Calculations were carried out with VASP at the r2SCAN+rVV10 level for 12 crystals that contain oxygen. The maximum atomic spin moment and degree of spin polarisation near the Fermi level obtained are listed below. Prior to these calculations, the structures were relaxed with PBEsol. The mean atomic mass was determined from the formula of each crystal, not from the calculations.

| crystal | structure | max. spin moment of an atom (μB) | mean atomic mass (u) | degree of spin polarisation (%) |
|---|---|---|---|---|
| SrMnCO2 | P4/mmm | 2.6 | 37 | 39.79 |
| SrNdV2O5 | P4/mmm | 2.8 | 46 | 83.06 |
| BaNdV2O5 | P4/mmm | 2.8 | 51 | 78.79 |
| SrCaCo2O5 | Pmmm | 2.4 | 36 | 82.86 |
| NdAlO3 | cubic perovskite | 2.7 | 44 | 100.00 |
| NdMnO3 | cubic perovskite | 3.4 | 49 | 100.00 |
| SrCoCO2 | P4/mmm | 1.0 | 38 | 29.72 |
| NdCrO3 | cubic perovskite | 2.9 | 49 | 100.00 |
| Ba2MnFeO6 | P4/mmm | 3.4 | 48 | 35.15 |
| CaNdV2O5 | P4/mmm | 2.8 | 41 | 83.98 |
| NdVO3 | cubic perovskite | 3.1 | 49 | 99.67 |
| La2AlFeO6 | R-3 | 2.3 | 46 | 43.81 |

A mean maximum atomic spin moment of 2.2 μB is obtained for the 4 crystals that contain strontium, compared with 2.9 μB for the rest. Crystals with a larger maximum atomic spin moment tend to have a higher mean atomic mass as well. A departure from this tendency is seen for Ba2MnFeO6 and BaNdV2O5. Although the maximum atomic spin moment of Ba2MnFeO6 (3.4 μB) is larger than that of BaNdV2O5 (2.8 μB), its mean atomic mass is lower, at 48 u against 51 u.